Listed below are 8 point defects in crystals that contain lead with their substitution energy, maximum gap near the Fermi level and change in volume per atom, as computed with PBEsol in GPAW 26.7.0.

| crystal | crystal structure | defect | substitution energy (eV) | max. gap near the Fermi level (eV) | change in volume (%) |
|---|---|---|---|---|---|
| Pb6SeS5 | P2/m | Ge-doped, cell of 24 atoms | 0.771 | 0.2 | -1.3 |
| SiPbC2 | P-4m2 | In-doped, cell of 32 atoms | -0.541 | 1.1 | -0.6 |
| Li2GePbSe4 | I-4 | Sb-doped, cell of 32 atoms | 1.392 | 0.4 | -0.6 |
| SnPbF4 | C222_1 | Sb-doped, cell of 24 atoms | 2.147 | 2.5 | -0.5 |
| Li2GePbS4 | I-42m | Ga-doped, cell of 32 atoms | 0.558 | 2.1 | -0.1 |
| PbF2 | Immm | Bi-doped, +1.6% biaxial strain in the (110) plane, cell of 24 atoms | 2.308 | 4.0 | 0.0 |
| CaPbS2 | R-3m | Bi-doped, cell of 28 atoms | 4.504 | 1.2 | 0.7 |
| GePbB2O6 | R-3 | Zn-doped, cell of 40 atoms | 5.103 | 3.2 | 1.8 |

Zn-doped GePbB2O6 has the highest substitution energy in the table, 5.103 eV. The lowest value, -0.541 eV, belongs to In-doped SiPbC2. In general, the change in volume per atom is larger where the substitution energy is higher. Contrary to this tendency, the change in volume per atom of Sb-doped Li2GePbSe4 (-0.6 %) is smaller than that of Ga-doped Li2GePbS4 (-0.1 %), even though the substitution energy of Sb-doped Li2GePbSe4 (1.392 eV) is higher than that of Ga-doped Li2GePbS4 (0.558 eV).